Calculations with revPBE+D3(BJ) in GPAW gave the density, density of states near the Fermi level and mean nearest-neighbour distance shown here. The table contains 7 crystals of two elements. The column with the mean atomic mass comes from the formula alone.

```
crystal    structure  mean atomic mass (u)  density (g/cm³)  DOS within 0.2 eV of the Fermi level (states/eV per atom)  mean nearest-neighbour distance (Å)
InAg          P4/mmm                 111.3              9.4                                                      0.339                                3.013
SnSe2       P6_3/mmc                  92.2              6.4                                                      0.394                                2.793
GaBi     zinc blende                 139.4              7.3                                                      0.083                                2.739
GaAs       rock salt                  72.3              6.5                                                      0.538                                2.644
InAs       rock salt                  94.9              7.1                                                      0.547                                2.813
LaHg       CsCl type                 169.8              9.8                                                      1.395                                3.338
CdTe       NiAs type                 120.0              7.4                                                      0.197                                2.998
```

In most cases, the crystal with the higher density also has the larger mean nearest-neighbour distance. Some pairs break this pattern. GaBi and SnSe2 form an exception. The density of GaBi is 7.3 g/cm³, against 6.4 g/cm³ for SnSe2. The mean nearest-neighbour distance of GaBi is 2.739 Å, which is smaller than the 2.793 Å of SnSe2. The largest value of the mean nearest-neighbour distance is 3.338 Å, for LaHg. The smallest is 2.644 Å, for GaAs.